Using GPAW 26.7.0 with PBE, we obtained the density, mean nearest-neighbour distance and net spin moment per atom of 12 crystals of space group P3m1, listed below. The mean atomic mass comes from the formula alone and needs no calculation.

```
crystal       mean atomic mass (u)  density (g/cm³)  mean nearest-neighbour distance (Å)  net moment per atom (μB)
Ti5TaC4                       46.8             6.20                               2.1100                      0.07
FeW3B8                        57.8            10.81                               1.9189                      0.11
NiCuIr                       104.8            13.65                               2.5451                      0.24
TiSi2GeSn2C2                  54.8             4.82                               2.2177                      0.29
BaSrMnSnO6                    49.5             5.39                               2.1141                      0.30
Ti2TaNbCo8                    70.1             9.30                               2.4829                      0.32
CoPdGe                        79.3             9.37                               2.4872                      0.36
Ti2TaCo8Mo                    70.3             9.44                               2.4635                      0.41
TiCrN2                        32.0             4.62                               1.9488                      0.56
LiCrAsBr                      53.4             4.54                               2.6188                      0.75
AlFeAsN                       42.9             4.47                               2.0523                      0.94
MnZnS2                        46.1             3.60                               2.3863                      1.25
```

At the two ends of the net spin moment per atom range sit MnZnS2, with 1.25 μB, and Ti5TaC4, with 0.07 μB. The net spin moment per atom and the density broadly move in opposite directions: where the net spin moment per atom is larger, the density is mostly lower. The trend does not hold for Ti2TaCo8Mo and TiSi2GeSn2C2. Although Ti2TaCo8Mo has the larger net spin moment per atom (0.41 μB versus 0.29 μB), its density of 9.44 g/cm³ is higher than the 4.82 g/cm³ of TiSi2GeSn2C2. We see the same departure for NiCuIr compared with Ti5TaC4. The net spin moment per atom is larger for NiCuIr (0.24 μB against 0.07 μB), yet the density is higher for NiCuIr (13.65 g/cm³ against 6.20 g/cm³).